Films that contain molybdenum: density of states near the Fermi level and work function

Using PBEsol as implemented in GPAW, the density of states near the Fermi level and work function were calculated for 16 films that contain molybdenum. The results are shown below. The crystal structures used here had been relaxed beforehand with PBE.

```
crystal,crystal structure,film,DOS within 0.2 eV of the Fermi level (states/eV per atom),work function (eV)
WMoC2(10-10),P-3m1,7.6 Å,0.4,4.76
Ta5Mo2N7(11-20),–,"10 Å, Mo at the surface",0.4,4.55
TaW2MoSi8(100),–,"9 Å, Ta at the surface",0.5,4.20
MoSiGe(010),P2_1/m,3.4 Å,0.6,4.61
HfMoCN(11-20),P3m1,9.0 Å,0.6,4.07
W2MoSi6(010),Fmmm,7.9 Å,0.6,4.49
HfWMoSi2Ge(100),–,"8 Å, Hf at the surface",0.7,3.25
VMoH(010),Cm,6.3 Å,0.7,4.11
TaW2Mo(001),–,"9 Å, Ta at the surface",0.7,4.85
TaWMo2(010),–,"9 Å, W at the surface",0.8,4.72
TiMoSi2(100),Pmn2_1,5.9 Å,0.8,4.49
TiAlMo2(001),–,"10 Å, Al at the surface",0.8,4.47
VMoGe4(010),P2_1/m,5.2 Å,0.9,4.62
Nb3Mo4(100),C2/m,10.1 Å,1.0,4.16
WMoSi4(100),C2/m,3.9 Å,1.1,4.50
TiMo(001),–,"10 Å, Ti at the surface",1.3,3.52
```

Knowing the work function of a crystal here tells us little about its density of states near the Fermi level. The largest work function in the table is that of TaW2Mo(001), at 4.85 eV. At the other end stands HfWMoSi2Ge(100), with 3.25 eV.